On the Fermi velocity and density of states near the Fermi level of crystals that contain gold

For 9 crystals that contain gold, the Fermi velocity and density of states near the Fermi level were calculated in FLEUR with PBEsol, and the table collects the results. The structures had been relaxed beforehand with PBE. The mean atomic mass needed no calculation beyond the formula.

| crystal | mean atomic mass (u) | mean Fermi velocity (×10⁵ m/s) | DOS within 0.2 eV of the Fermi level (states/eV per atom) |
|---|---|---|---|
| Ni3Au (Cu3Au type) | 93 | 2.13 | 1.756 |
| MnAuSb (half-Heusler) | 125 | 4.54 | 0.469 |
| InAuSn2 (P-3m1) | 137 | 9.27 | 0.373 |
| AuBi2 (P6/mmm) | 205 | 9.30 | 0.496 |
| CuAu2 (P-3m1) | 152 | 11.17 | 0.295 |
| In2Au (antifluorite) | 142 | 11.50 | 0.350 |
| Ga2AgAu (Heusler) | 111 | 11.55 | 0.359 |
| AgAu (P4/mmm) | 152 | 12.10 | 0.299 |
| AuBi2 (fluorite) | 205 | 12.53 | 0.273 |

The lowest density of states near the Fermi level in the table belonged to AuBi2 (fluorite) (0.273 states/eV per atom), the highest to Ni3Au (1.756 states/eV per atom). Crystals with a higher density of states near the Fermi level mostly had a lower Fermi velocity. One exception was Ga2AgAu: its density of states near the Fermi level was higher than that of CuAu2 (0.359 states/eV per atom against 0.295 states/eV per atom), yet its Fermi velocity was higher (11.55 ×10⁵ m/s against 11.17 ×10⁵ m/s).